The volume per atom and density shown below were computed for 14 crystals that contain silver using PET-OMat-S in UPET. Note that the mean atomic mass is determined by the composition, not by the calculations.

```
crystal         structure  mean atomic mass (u)  volume per atom (Å³)  density (g/cm³)
Al2CuAgS4             I-4                  44.2                  20.1             3.65
CuAgP2Se2          Pmc2_1                  65.2                  21.6             5.02
In2CuAgSe2S2          P-4                  77.9                  25.2             5.14
CuAgHgGeS4           Ama2                  71.6                  22.4             5.30
Li2Ag2Sn2SbAs3       Fmm2                  81.4                  24.9             5.43
SrNiAgAs2           I-4m2                  80.8                  20.1             6.68
NiAgAsI               R3m                  92.1                  22.4             6.84
Ni2AgTe4           spinel                 105.1                  24.6             7.08
AlCoAg               I4mm                  64.6                  14.0             7.67
CoAgGe2            Pmn2_1                  78.0                  16.9             7.68
CuAgSn               I4mm                  96.7                  18.2             8.82
NbCo2Ag           Heusler                  79.7                  13.8             9.56
NbAg4                I4/m                 104.9                  17.8             9.79
NiAg7                Cmmm                 101.7                  16.9            10.00
```

The largest volume per atom in the table belongs to In2CuAgSe2S2 (25.2 Å³), and the smallest to NbCo2Ag (13.8 Å³). In most cases, a crystal with a larger volume per atom than another has a lower density. Not every pair follows this pattern. Although Ni2AgTe4 has a larger volume per atom than Al2CuAgS4, 24.6 Å³ versus 20.1 Å³, its density of 7.08 g/cm³ is higher than that of Al2CuAgS4, which is 3.65 g/cm³. It may seem surprising that Ni2AgTe4 is denser than Al2CuAgS4 while having more volume per atom. The explanation is the mean atomic mass: 105.1 u for Ni2AgTe4 against 44.2 u for Al2CuAgS4. As density equals mean atomic mass divided by volume per atom, the heavier atoms settle the comparison. Another exception is found in Li2Ag2Sn2SbAs3 and CuAgP2Se2. Here Li2Ag2Sn2SbAs3 has the larger volume per atom, 24.9 Å³ against 21.6 Å³ for CuAgP2Se2, while its density of 5.43 g/cm³ is higher than that of CuAgP2Se2, which is 5.02 g/cm³. The higher density of Li2Ag2Sn2SbAs3 follows from the mass of its atoms. Their mean mass is 81.4 u, compared with 65.2 u for CuAgP2Se2, and this outweighs the larger volume per atom of Li2Ag2Sn2SbAs3, because density is mean atomic mass over volume per atom. For the 3 entries that contain cobalt, the mean volume per atom comes to 14.9 Å³. The other entries average 21.3 Å³.